This table holds calculated maximum gap near the Fermi level and change in volume per atom for 16 point defects in crystals that contain tin. The calculations used HSE06 as implemented in the unnamed code.

| crystal | crystal structure | defect | max. gap near the Fermi level (eV) | change in volume (%) |
|---|---|---|---|---|
| SnS2 | Fd-3m | 25% Si | 1.756 | -5.97 |
| Cu2ZnSnS4 | I-4 | Si-doped, cell of 40 atoms | 1.624 | -1.90 |
| CdSnO3 | Pnma | Ge-doped, cell of 40 atoms | 2.582 | -1.87 |
| MgAg2SnTe4 | I-42m | Zn-doped, cell of 40 atoms | 0.824 | -0.83 |
| Sn2Pb4Te5Se | P3m1 | Ge-doped, cell of 36 atoms | 0.892 | -0.39 |
| Ag2HgSnSe2S2 | C2 | 12.5% Au | 0.916 | -0.19 |
| SnTe | rock salt | 6.25% S | 0.255 | 0.81 |
| ZnAg2SnS4 | I-42m | Se-doped, cell of 32 atoms | 1.306 | 0.84 |
| SnO2 | P4_2/mnm | Ta-doped, cell of 24 atoms | 3.032 | 1.12 |
| Ca2SnO4 | Pbam | Pb-doped, cell of 28 atoms | 3.838 | 1.39 |
| Sn3Pb3Se5S | P3m1 | Sb-doped, cell of 48 atoms | 0.478 | 1.41 |
| ZnSnP2 | I-42d | 5% Br | 1.032 | 1.89 |
| SrSnO3 | Imma | 4.17% S | 2.959 | 3.20 |
| SnS | Pnma | Se-doped, cell of 32 atoms | 1.455 | 3.36 |
| Cu2ZnSnSe4 | I-42m | Bi-doped, cell of 40 atoms | 0.530 | 4.43 |
| BaSnO3 | cubic perovskite | 16.7% S | 1.265 | 12.32 |

In this set, the change in volume per atom is no guide to the maximum gap near the Fermi level. Of all entries, BaSnO3 with 16.7% S shows the largest change in volume per atom (12.32 %) and SnS2 with 25% Si the smallest change in volume per atom (-5.97 %). The change in volume per atom of Pb-doped Ca2SnO4 and of Sb-doped Sn3Pb3Se5S is almost equal, 1.39 % against 1.41 %. The maximum gap near the Fermi level is not: 3.838 eV against 0.478 eV.